Mean nearest-neighbour distance, surface energy and band gap across films that contain lithium

For 6 films that contain lithium, I give the mean nearest-neighbour distance, surface energy and band gap below. These are calculated values, obtained with vdW-DF-cx as implemented in SIESTA.

```
crystal         crystal structure    film  mean nearest-neighbour distance (Å)  surface energy (J/m²)  band gap (eV)
LiAgCl2(11-20)                R3m   8.0 Å                               2.4083                    0.3           2.99
LiCl(11-20)              wurtzite   5.9 Å                               2.3596                    0.4           5.98
LiAlF4(110)                 P-43m   8.8 Å                               1.7434                    0.5           6.56
Li2Sn5(100)                P4/mbm   5.1 Å                               2.9350                    0.6           0.00
LiCrSeS(11-20)                R3m   5.4 Å                               2.4093                    1.1           0.00
Li2O(311)            antifluorite  12.6 Å                               1.9172                    1.7           2.70
```

As a rule, the band gap is smaller where the mean nearest-neighbour distance is larger, with some exceptions. LiAgCl2(11-20) and Li2O(311) do not fit the tendency. With 2.4083 Å against 1.9172 Å, LiAgCl2(11-20) has the larger mean nearest-neighbour distance, while its band gap of 2.99 eV is larger than the 2.70 eV of Li2O(311). The mean nearest-neighbour distance hardly differs between LiAgCl2(11-20) (2.4083 Å) and LiCrSeS(11-20) (2.4093 Å), while the band gap does, at 2.99 eV against 0.00 eV.